**Films that contain gallium compared by band gap, mean nearest-neighbour distance and electron affinity**

Calculated values only: band gap, mean nearest-neighbour distance and electron affinity of 8 films that contain gallium, obtained with VASP at the PBE level.

| crystal | crystal structure | film | band gap (eV) | mean nearest-neighbour distance (Å) | electron affinity (eV) |
|---|---|---|---|---|---|
| AlGa2As3(010) | Imm2 | 18.3 Å | 0.95 | 2.4748 | 4.116 |
| GaBiO3(001) | C2/m | 6.9 Å | 2.23 | 2.0570 | 3.116 |
| Ga2In3AsP4(11-20) | R3m | 4.1 Å | 1.79 | 2.4138 | 3.648 |
| Al2GaP3(11-20) | P3m1 | 7.8 Å | 1.38 | 2.3494 | 4.258 |
| Al2Ga2SbAs3(11-20) | R3m | 8.3 Å | 0.98 | 2.4968 | 4.015 |
| Al2Ga2InSb5(11-20) | R3m | 4.5 Å | 1.15 | 2.6670 | 3.801 |
| ScGaN2(010) | Pmmn | 9.0 Å | 1.58 | 2.1517 | 2.594 |
| Al3Ga2As5(100) | I-4m2 | 6.1 Å | 0.33 | 2.4711 | 4.882 |

Sorting by electron affinity puts the crystals roughly, but not strictly, in order of falling band gap. Compare Al2GaP3(11-20) with Al2Ga2SbAs3(11-20). The electron affinity of Al2GaP3(11-20) is 4.258 eV, that of Al2Ga2SbAs3(11-20) 4.015 eV, and yet the band gap of Al2GaP3(11-20) (1.38 eV) is larger than that of Al2Ga2SbAs3(11-20) (0.98 eV). Between Al3Ga2As5(100) (0.33 eV) and GaBiO3(001) (2.23 eV) lies the whole spread of band gap in this table.